### Calculated distance to the site's neighbours and change in volume per atom for point defects in crystals that contain carbon

Values of distance to the site's neighbours and change in volume per atom for 16 point defects in crystals that contain carbon. They were calculated in MACE with MACE-MPA-0.

\begin{tabular}{lrrrr}
\hline
crystal & crystal structure & defect & mean distance to neighbours (Å) & change in volume (\%) \\
\hline
SnC & P6\_3mc & 16.7\% Ga & 2.1110 & -3.625 \\
Ge2Sn3C & P3m1 & Al-doped, cell of 24 atoms & 2.4531 & -1.955 \\
Ta2Si3C5 & I-4m2 & 20\% N & 1.9744 & -1.449 \\
ZrHf2CN2 & P3m1 & Ti-doped, cell of 24 atoms & 2.2567 & -1.273 \\
Zr5C3N2 & R-3m & Nb-doped, cell of 30 atoms & 2.2971 & -0.864 \\
ZrHf3C2N2 & I4/mmm & O-doped, cell of 32 atoms & 2.3423 & 0.041 \\
Si3GeSn2C4 & P3m1 & N-doped, cell of 40 atoms & 2.1533 & 0.188 \\
HfTi3CN3 & R3m & Nb-doped, +4.5\% biaxial strain in the (0001) plane, cell of 32 atoms & 2.2393 & 0.275 \\
Ge5C3 & P-43m & 8.33\% N & 2.0901 & 0.461 \\
Pt2Si3Sn2C3 & P3m1 & B-doped, cell of 40 atoms & 1.9538 & 0.612 \\
TaSiC2 & P-4m2 & B-doped, cell of 32 atoms & 2.0655 & 0.802 \\
Ge3C & P3m1 & In-doped, cell of 36 atoms & 2.5661 & 1.094 \\
Hf2Ti3CN4 & R3m & 8.33\% B & 2.2985 & 1.169 \\
NbSi5C6 & P3m1 & P-doped, cell of 48 atoms & 2.1562 & 2.257 \\
Al2Mo3C & P4\_132 & Si-doped, cell of 24 atoms & 2.3935 & 3.701 \\
Ti3CN2 & P-3m1 & S-doped, cell of 24 atoms & 2.3170 & 4.501 \\
\hline
\end{tabular}

No clear trend connects distance to the site's neighbours with change in volume per atom for these crystals. The 5 crystals that contain silicon have a mean distance to the site's neighbours of 2.0606 Å. The others have a mean distance to the site's neighbours of 2.3059 Å. SnC with 16.7% Ga and Ge5C3 with 8.33% N have nearly the same distance to the site's neighbours, 2.1110 Å and 2.0901 Å. Their change in volume per atom differs clearly: −3.625 % for SnC with 16.7% Ga, 0.461 % for Ge5C3 with 8.33% N.